The density and volume per atom of crystals of two elements

The table lists the density and volume per atom of 11 crystals of two elements. The values were calculated with PBEsol in VASP 6.6.1. The mean atomic mass was not computed in the calculations. It is derived from the formula.

| crystal | structure | density (g/cm³) | mean atomic mass (u) | volume per atom (Å³) |
|---|---|---|---|---|
| Rb3Sb | Fm-3m | 3.74 | 95 | 41.96 |
| Au3Pb | Fm-3m | 16.88 | 200 | 19.63 |
| VS | NiAs type | 5.39 | 42 | 12.78 |
| MnBe12 | I4/mmm | 2.60 | 13 | 8.01 |
| Mo5B6 | Cmmm | 8.44 | 50 | 9.74 |
| HgS | R3m | 7.56 | 116 | 25.54 |
| Sc2O3 | R-3m | 2.14 | 28 | 21.38 |
| Ta2Cu3 | I4/mmm | 13.16 | 111 | 13.94 |
| Si3C2 | Imm2 | 3.04 | 22 | 11.81 |
| GaH3 | Fd-3m | 2.48 | 18 | 12.18 |
| PdO | wurtzite | 8.52 | 61 | 11.93 |

- Of the crystals in the table, Au3Pb has the highest density, at 16.88 g/cm³. Sc2O3 has the lowest, at 2.14 g/cm³.
- Most crystals with a higher mean atomic mass also show a higher density.
- The tendency does not hold for Rb3Sb and Mo5B6. The mean atomic mass of Rb3Sb is higher: 95 u against 50 u. But its density is lower: 3.74 g/cm³ against 8.44 g/cm³.
- The atoms of Rb3Sb are heavier than those of Mo5B6, yet Rb3Sb is less dense. The reason is their volume. Each atom of Rb3Sb takes up 41.96 Å³, against 9.74 Å³ for Mo5B6. Density is mean atomic mass divided by volume per atom, so the larger volume outweighs the higher mass.
- HgS is another exception. Its mean atomic mass of 116 u is higher than that of PdO (61 u), yet its density of 7.56 g/cm³ is lower than the 8.52 g/cm³ of PdO.
- The lower density of HgS compared with PdO comes from the space its atoms occupy. The volume per atom is 25.54 Å³ for HgS and 11.93 Å³ for PdO. This outweighs the heavier atoms of HgS.